**Crystals of space group P1: calculated minimum direct gap and formation energy**

The minimum direct gap and formation energy of 9 crystals of space group P1 were calculated with PBE, using VASP, and are collected in the table.

| crystal | minimum direct gap (eV) | formation energy (eV/atom) |
|---|---|---|
| Al3Ga2CuO8 | 0.63 | -2.21 |
| GaInSiGeO7 | 2.60 | -1.95 |
| ZrHfSi2O8 | 4.80 | -3.06 |
| Ga4In4As3P5 | 0.30 | -0.29 |
| YGa9In2N12 | 1.18 | -0.40 |
| Mg2Zn2TeSeS2 | 1.44 | -0.93 |
| ZrZn4Si2GeN8 | 2.74 | -0.62 |
| YInSiGeO7 | 3.10 | -2.43 |
| Al3Ga5O12 | 3.11 | -2.19 |

The formation energy of Ga4In4As3P5, -0.29 eV/atom, is the highest formation energy in the set. At the other end lies ZrHfSi2O8, with -3.06 eV/atom. Crystals with a larger minimum direct gap tend to have a lower formation energy.

Comparing ZrZn4Si2GeN8 with Al3Ga2CuO8 gives a counterexample. The minimum direct gap of ZrZn4Si2GeN8 (2.74 eV) exceeds that of Al3Ga2CuO8 (0.63 eV), while the formation energy of ZrZn4Si2GeN8 (-0.62 eV/atom) is higher than that of Al3Ga2CuO8 (-2.21 eV/atom). Separating the 5 crystals that contain oxygen from the others gives mean formation energy values of -2.37 eV/atom and -0.56 eV/atom, respectively.